# Surface energy, net spin moment per atom and work function computed for films with (010) faces

This table holds surface energy, net spin moment per atom and work function for 14 films with (010) faces, each obtained from PBEsol calculations run in VASP.

```
crystal	crystal structure	film	surface energy (J/m²)	net moment per atom (μB)	work function (eV)
Li2VMoO4(010)	C2/m	6.9 Å	1.6	0.05	3.209
Co2Pd4Si3(010)	Amm2	10.3 Å	2.2	0.14	4.880
ZrVSe4(010)	Pc	6.3 Å	0.7	0.17	5.300
VGeSn(010)	Fdd2	9.0 Å	1.1	0.26	4.332
NiCuRu(010)	Imm2	3.6 Å	2.4	0.47	5.095
SrFeCuO3(010)	Amm2	3.9 Å	0.8	0.60	3.932
Co2Ge(010)	Pnma	5.7 Å	2.2	0.71	4.800
CoPt2Rh(010)	C2/m	8.1 Å	2.4	0.76	5.049
AlCo2Ir(010)	Immm	8.2 Å	2.1	0.81	4.885
Mn3As2(010)	C2/m	3.5 Å	1.3	1.65	4.442
Fe3CoNiPd(010)	Amm2	3.6 Å	2.4	1.92	4.697
MnFeCo2(010)	Imm2	8.0 Å	2.6	2.28	4.787
Fe2Co(010)	Fmmm	9.9 Å	2.7	2.31	5.004
Fe3Co(010)	Cmmm	4.0 Å	2.7	2.43	4.901
```

Fe3Co(010) has the largest net spin moment per atom in the table, 2.43 μB, and Li2VMoO4(010) the smallest, 0.05 μB. As a rule, the entries with higher surface energies also show larger net spin moments per atom. The trend breaks for NiCuRu(010) and Mn3As2(010). Although the surface energy of NiCuRu(010) is higher, at 2.4 J/m² against 1.3 J/m², its net spin moment per atom of 0.47 μB is smaller than the 1.65 μB of Mn3As2(010). Mean net spin moment per atom: 1.91 μB for the 5 entries that contain iron, 0.56 μB for the rest.